Ionisation energy, band gap and electron affinity of single layers, calculated values

For 14 single layers, the ionisation energy, band gap and electron affinity listed here were obtained from calculations with r2SCAN+rVV10, carried out in VASP. Before these calculations, the structures were relaxed with a different method, PBEsol.

```
crystal,ionisation energy (eV),band gap (eV),electron affinity (eV)
HgGeCl6,7.81,2.95,4.857
BiSb3Te6,5.18,0.98,4.197
Bi2Sb4Se9,5.65,0.81,4.839
PbO,4.87,3.04,1.835
ZnTe,5.32,1.27,4.053
BiSbSe3,5.74,0.86,4.875
PbSe,4.52,1.55,2.970
BiSb3S6,6.01,0.94,5.072
BiSb3Se6,5.65,0.80,4.847
Mn2AsPO6,4.90,1.90,2.997
GaTe,5.56,1.85,3.717
SnPbO2,4.91,2.90,1.969
Bi3SbTe6,5.41,1.14,4.268
CdBr2,7.56,4.03,3.534
```

Of the crystals in the table, CdBr2 has the largest band gap, at 4.03 eV, and BiSb3Se6 the smallest, at 0.80 eV. Taken as a whole, the table shows a smaller electron affinity for crystals whose band gap is larger. Compare HgGeCl6 and ZnTe: the band gap is larger for HgGeCl6 (2.95 eV against 1.27 eV), whereas the electron affinity of HgGeCl6 is larger (4.857 eV against 4.053 eV). This does not follow the tendency. BiSb3S6 and BiSb3Se6 also run counter to the general trend: with 0.94 eV against 0.80 eV, BiSb3S6 has the larger band gap, while its electron affinity (5.072 eV) is larger than that of BiSb3Se6 (4.847 eV). A similar band gap, 2.95 eV for HgGeCl6 and 2.90 eV for SnPbO2, is accompanied here by a distinct difference in electron affinity, 4.857 eV as compared with 1.969 eV.